# Current results on band gap, electron affinity and ionisation energy for films with (110) faces

In this round I calculated band gap, electron affinity and ionisation energy for 14 films with (110) faces using VASP with HSE03, and I list the values here. All structures were relaxed beforehand with r2SCAN, and I kept them fixed for the calculations reported here.

```
crystal        crystal structure    film  band gap (eV)  electron affinity (eV)  ionisation energy (eV)
InSb(110)            zinc blende   9.2 Å          1.190                   3.647                    4.84
ZnSnSb2(110)               I-42d   8.9 Å          0.443                   4.329                    4.77
ZrCoBi(110)         half-Heusler   4.4 Å          0.556                   3.486                    4.04
Si2GeC(110)                I-42d   8.8 Å          0.248                   4.695                    4.94
BAs(110)             zinc blende  11.8 Å          0.726                   4.735                    5.46
ZnO(110)               rock salt   7.6 Å          0.892                   4.870                    5.76
TlPbI3(110)                 Cmcm  13.1 Å          2.884                   3.500                    6.38
BSb(110)             zinc blende   3.7 Å          1.333                   3.908                    5.24
ZrSnS4(110)                 Imma  10.3 Å          1.766                   4.915                    6.68
Ga3AsN2(110)              Cmc2_1  10.3 Å          1.899                   3.871                    5.77
CuInS2(110)                I-42d   3.9 Å          2.250                   3.696                    5.95
Sn4PbSe5(110)             I4/mmm   6.0 Å          1.143                   3.165                    4.31
AlP(110)             zinc blende  13.5 Å          1.610                   4.453                    6.06
GaCuTe2(110)               I-42d   4.2 Å          1.907                   3.546                    5.45
```

I find the largest band gap for TlPbI3(110), at 2.884 eV, and the smallest band gap for Si2GeC(110), at 0.248 eV. As far as I can see, the band gap tends to follow the ionisation energy: where the ionisation energy is higher, the band gap is usually larger too. The trend fails for Si2GeC(110) and Sn4PbSe5(110). Si2GeC(110) leads in ionisation energy, 4.94 eV to 4.31 eV, and yet its band gap of 0.248 eV is smaller than the 1.143 eV of Sn4PbSe5(110). Although BAs(110) (5.46 eV) and GaCuTe2(110) (5.45 eV) are nearly equal in ionisation energy, they differ clearly in band gap, with 0.726 eV and 1.907 eV respectively.